Summary of band gap and electron affinity in films with (111) faces

LDA calculations in Quantum ESPRESSO give the band gap and electron affinity shown below for 15 films with (111) faces.

| crystal | crystal structure | film | band gap (eV) | electron affinity (eV) |
|---|---|---|---|---|
| CaF2(111) | fluorite | 9.2 Å | 6.88 | 1.54 |
| PbF2(111) | fluorite | 17.0 Å | 4.05 | 2.62 |
| C(111) | diamond | 18.6 Å, H-capped | 2.69 | 1.02 |
| Cs2TeCl6(111) | Fm-3m | 11.6 Å | 2.40 | 3.84 |
| Na2Te(111) | antifluorite | 4.1 Å | 2.21 | 2.16 |
| K2S(111) | antifluorite | 8.3 Å | 2.13 | 1.37 |
| Cs2GeCl6(111) | Fm-3m | 11.4 Å | 2.10 | 4.61 |
| K2Se(111) | antifluorite | 12.9 Å | 2.04 | 1.57 |
| CsLiGeCl6(111) | – | 11 Å, Li at the surface | 1.76 | 6.07 |
| CsAgGeCl6(111) | – | 11 Å, Ag at the surface | 1.41 | 6.00 |
| Ag6SO2(111) | – | 8 Å, S at the surface | 1.01 | 4.60 |
| Ag6SeO2(111) | – | 8 Å, Se at the surface | 0.97 | 4.50 |
| Cu2O(111) | Pn-3m | 4.8 Å | 0.84 | 4.67 |
| Ag2O(111) | – | 8 Å, O at the surface | 0.63 | 4.79 |
| Ge(111) | diamond | 9.8 Å, H-capped | 0.45 | 4.13 |

The largest electron affinity belongs to CsLiGeCl6(111) (6.07 eV), the smallest to C(111) (1.02 eV). Where the band gap is larger, the electron affinity is usually smaller.

An exception: CsLiGeCl6(111) has the larger band gap (1.76 eV against 0.45 eV for Ge(111)) but a larger electron affinity (6.07 eV against 4.13 eV). Mean electron affinity: 5.20 eV for the 4 crystals that contain germanium, 2.97 eV for the others.